Unnamed-code calculations at the r2SCAN level provide the Poisson's ratio and effective electron mass listed here for 17 crystals that contain copper.

| crystal | structure | Poisson's ratio | electron mass (mₑ) |
|---|---|---|---|
| Ga3CuAs2Se2 | P-4m2 | 0.270 | 0.046 |
| Ga2CuPSeS | C222_1 | 0.282 | 0.136 |
| Ga4Cu2P2SeS3 | C2 | 0.282 | 0.158 |
| Ga2CuAgTe3Se | P1 | 0.312 | 0.072 |
| In2Cu2Te3S | C2 | 0.313 | 0.060 |
| ZnGa2CdCu2S6 | P1 | 0.317 | 0.163 |
| GaCdCuS3 | Cm | 0.332 | 0.144 |
| CuInS2 | P-4m2 | 0.337 | 0.076 |
| AlInCu2O4 | P-3m1 | 0.351 | 0.553 |
| GaInCu2O4 | P-3m1 | 0.361 | 0.483 |
| ScIn2Cu3O6 | C2/m | 0.369 | 0.621 |
| TaCu3S4 | I-42m | 0.376 | 0.496 |
| LaInCu2O4 | C2/m | 0.394 | 0.533 |
| Cu4Br3Cl | P-43m | 0.399 | 0.210 |
| CuCl | zinc blende | 0.423 | 0.273 |
| InCu7O4 | C2/m | 0.459 | 0.195 |
| Cu2Se | Pn-3m | 0.495 | 0.355 |

As a rule, a larger effective electron mass goes with a higher Poisson's ratio in this table, though not in every case. Compared with InCu7O4, AlInCu2O4 has the larger effective electron mass (0.553 mₑ against 0.195 mₑ), yet its Poisson's ratio, at 0.351 against 0.459, is lower. Poisson's ratio averages 0.308 among the 7 crystals that contain gallium and 0.392 among the others. The highest Poisson's ratio in the table belongs to Cu2Se (0.495), the lowest to Ga3CuAs2Se2 (0.270).